Computed minimum optical phonon frequency and band gap for crystals of two elements

Calculations with rVV10, carried out in the unnamed code, provide the minimum optical phonon frequency and band gap of the 8 crystals of two elements listed in the table below.

| crystal | structure | min. optical phonon at Γ (cm⁻¹) | band gap (eV) |
|---|---|---|---|
| GeS2 | Ibam | 82.1 | 1.45 |
| Ni3Ge | Cu3Au type | 156.8 | 0.00 |
| GaS | C2/m | 64.1 | 1.32 |
| TiS5 | Cmcm | -189.4 | 0.00 |
| ZnCl2 | R-3m | 113.9 | 3.71 |
| Sb2Te3 | R-3m | 45.6 | 0.00 |
| BP | Fmm2 | 271.8 | 0.18 |
| ZrO2 | R-3m | 27.2 | 3.76 |

The minimum optical phonon frequency ranges from -189.4 cm⁻¹ for TiS5 to 271.8 cm⁻¹ for BP. Within this table, the minimum optical phonon frequency and the band gap show no clear relation to each other. Separating the 3 crystals that contain sulfur from the remainder gives mean values of the minimum optical phonon frequency of -14.4 cm⁻¹ and 123.1 cm⁻¹, respectively.

The negative entries in the table below are to be read as imaginary frequencies, which show that the structure, as given, is not dynamically stable.